Overview of density and volume per atom for crystals that contain nitrogen

For 11 crystals that contain nitrogen, the table lists density and volume per atom. These are calculated values, obtained with SevenNet-l3i5+D3(BJ) in SevenNet 0.13.0. Just to be clear, the mean atomic masses are not computed results but are simply derived from the formulae.

```
crystal       structure  density (g/cm³)  volume per atom (Å³)  mean atomic mass (u)
CuH12C4N20F2       P4nc             2.07                  9.11                    11
Al2GaB3N6            Cm             3.78                  8.79                    20
ScAl2GaN4          P4mm             4.97                  9.38                    28
YAl2N3           P2_1/m             4.84                 10.56                    31
ScAl2InN4            Pm             4.51                 12.41                    34
NbNO             P2_1/c             6.24                 10.91                    41
ZrHfSi2N4O2          P1             4.87                 14.12                    41
CsN3             P4/mmm             3.18                 22.81                    44
Zr2N2O           I4/mmm             4.16                 18.06                    45
Y6ScInN8           C2/m             6.02                 13.88                    50
Hf2N2O               P2            10.72                 12.42                    80
```

In most cases a larger volume per atom goes with a higher mean atomic mass, although there are exceptions. CsN3 goes against this: its volume per atom is larger than that of Hf2N2O (22.81 Å³ against 12.42 Å³), yet its mean atomic mass is lower (44 u against 80 u). Split the table into the 4 crystals that contain aluminium and the rest, and the mean volume per atom is 10.29 Å³ in the first group and 14.47 Å³ in the second.